For 9 crystals of space group P2/m that contain copper, the formation energies listed here were obtained from calculations with PBE, carried out in Quantum ESPRESSO 7.5. The mean atomic mass given in the table is determined by the composition alone and does not derive from the calculations. It should be borne in mind that such calculations do not establish whether all these crystals can be made. Some of them are purely hypothetical.

\begin{tabular}{lrr}
\hline
crystal & formation energy (eV/atom) & mean atomic mass (u) \\
\hline
Cu5Pt & -0.0727 & 85.5 \\
AlCu2Ag3 & 0.0239 & 79.6 \\
Fe2Ni4CuPt & -0.0230 & 75.6 \\
AlCu7 & -0.0646 & 59.0 \\
AlNiCu2 & -0.2376 & 53.2 \\
InCu7O4 & -0.4096 & 52.0 \\
ScInCu2O4 & -1.7289 & 43.9 \\
Ti3Al2Cu & -0.2981 & 43.5 \\
Mn3Al6NiCu2 & -0.3175 & 42.7 \\
\hline
\end{tabular}

Taken as a whole, the table shows a higher mean atomic mass for crystals whose formation energy is higher. An exception is found in Fe2Ni4CuPt and Cu5Pt. The formation energy of Fe2Ni4CuPt is higher (-0.0230 eV/atom against -0.0727 eV/atom), but its mean atomic mass, at 75.6 u, is lower than that of Cu5Pt, at 85.5 u. The highest formation energy in the table belongs to AlCu2Ag3 (0.0239 eV/atom). The lowest is that of ScInCu2O4 (-1.7289 eV/atom).